**Computed degree of spin polarisation near the Fermi level and maximum atomic spin moment of crystals of space group Cm that contain sulfur**

Here are the calculated degree of spin polarisation near the Fermi level and maximum atomic spin moment for 11 crystals of space group Cm that contain sulfur, obtained with PBE+D3(BJ) in GPAW.

| crystal | degree of spin polarisation (%) | max. spin moment of an atom (μB) |
|---|---|---|
| V2SbAsS6 | 99.56 | 1.749 |
| V2AsPS6 | 99.88 | 1.744 |
| VSnSeS3 | 52.78 | 0.819 |
| NbCrS4 | 33.13 | 0.388 |
| VSnSe3S | 36.83 | 0.724 |
| VInSe2S2 | 84.69 | 1.661 |
| VFeTe2S2 | 3.09 | 1.178 |
| TiVSnS6 | 39.23 | 0.745 |
| NbVSnS6 | 17.78 | 0.809 |
| VSn2Se4S2 | 61.66 | 1.144 |
| Hf2VSe2S4 | 83.38 | 1.085 |

Of the crystals in the table, V2SbAsS6 has the largest maximum atomic spin moment, 1.749 μB, and NbCrS4 the smallest maximum atomic spin moment, 0.388 μB. There is a tendency for the degree of spin polarisation near the Fermi level to be higher in crystals whose maximum atomic spin moment is larger. VFeTe2S2 and TiVSnS6 go against this. The maximum atomic spin moment of VFeTe2S2 is larger (1.178 μB against 0.745 μB), but its degree of spin polarisation near the Fermi level is lower (3.09 % against 39.23 %). NbVSnS6 and VSnSe3S do not fit the tendency either. With 0.809 μB, the maximum atomic spin moment of NbVSnS6 is larger than the 0.724 μB of VSnSe3S, but the degree of spin polarisation near the Fermi level of NbVSnS6 is lower, at 17.78 % against 36.83 %. Split the table by whether the crystals contain tin: the 5 that do average 0.848 μB in maximum atomic spin moment, the others 1.301 μB. These results say nothing about whether every crystal here can be made, and some exist only on paper.